**Calculated band gaps of crystals that contain bromine**

For a first look at crystals that contain bromine, the table shows the band gaps of 7 of them, as calculated with optB86b-vdW in VASP. The crystal structures themselves come from an earlier relaxation with r2SCAN, a separate method. The mean atomic mass only depends on which atoms are in the formula, so it is not part of the calculated results.

| crystal | structure | mean atomic mass (u) | band gap (eV) |
|---|---|---|---|
| Al4Br7 | R-3m | 60.66 | 2.30 |
| PbHBrO | Pnma | 76.03 | 3.11 |
| Cs2AuPBr6 | P4/mmm | 97.32 | 0.00 |
| CsSnI2Br | Pmmm | 117.06 | 1.59 |
| CsHgBr3 | cubic perovskite | 114.64 | 0.00 |
| In4Br7 | R-3m | 92.60 | 2.19 |
| Na2ZnBr4 | Pnma | 61.57 | 3.76 |

As a general tendency, the mean atomic mass is lower where the band gap is larger. Here is one case that does not fit: the band gap is 1.59 eV for CsSnI2Br and 0.00 eV for Cs2AuPBr6, while the mean atomic mass is 117.06 u for CsSnI2Br and 97.32 u for Cs2AuPBr6, so CsSnI2Br has the higher mean atomic mass of the two. The 3 crystals that contain caesium have a mean band gap of 0.53 eV. For the others, the mean is 2.84 eV.